Here we have 9 crystals of two elements, and for each of them the density, mean nearest-neighbour distance and formation energy as calculated with PBEsol. The calculations were run in VASP 6.6.1.

```
crystal              density (g/cm³)  mean nearest-neighbour distance (Å)  formation energy (eV/atom)
Sc2O3 (P4_2/mcm)               3.541                                2.080                       -3.24
Al4Co (I4/mmm)                 3.872                                2.569                       -0.24
Si3Sn5 (Cm)                    4.894                                2.623                        0.14
Ge3As4 (I-43d)                 5.554                                2.476                        0.18
Zr3C (R-3c)                    6.438                                2.285                       -0.43
AlFe2 (cubic Laves)            6.456                                2.461                       -0.13
InF3 (Fm-3m)                   7.277                                2.335                       -2.01
Ni2Ge3 (P-3m1)                 7.761                                2.452                       -0.13
PdRh5 (P-3m1)                 12.582                                2.661                        0.02
```

We see no systematic link between the density and the formation energy among these crystals. The density spans from 3.541 g/cm³ for Sc2O3 up to 12.582 g/cm³ for PdRh5.